# Computed distance to the site's neighbours and maximum gap near the Fermi level of point defects in crystals that contain zinc

The following 8 point defects in crystals that contain zinc were calculated with PBEsol in VASP. The table gives their distance to the site's neighbours and maximum gap near the Fermi level.

| crystal | crystal structure | defect | mean distance to neighbours (Å) | max. gap near the Fermi level (eV) |
|---|---|---|---|---|
| ZnSiN2 | R3m | Se-doped, −1.2% biaxial strain in the (0001) plane, cell of 28 atoms | 2.23 | 0.362 |
| Zn2GaCuSe4 | I-42m | Mg-doped, cell of 32 atoms | 2.56 | 0.507 |
| ZnCdTe2 | P-4m2 | 6.25% Bi | 2.73 | 0.518 |
| ZnGaInTe4 | I-4 | Ag-doped, cell of 35 atoms | 2.74 | 0.893 |
| Zn5CdS6 | P3m1 | Cl-doped, cell of 36 atoms | 2.60 | 1.230 |
| Mg2ZnCdTe4 | Cm | P-doped, cell of 32 atoms | 2.47 | 1.326 |
| ZnS | R3m | 5.56% As | 2.38 | 1.627 |
| MgZnSi2O6 | R3 | Sb-doped, cell of 40 atoms | 2.31 | 2.792 |

The distance to the site's neighbours and the maximum gap near the Fermi level show no clear relation in this table. Sb-doped MgZnSi2O6 shows the largest maximum gap near the Fermi level in the table (2.792 eV). The smallest maximum gap near the Fermi level belongs to Se-doped ZnSiN2 (0.362 eV).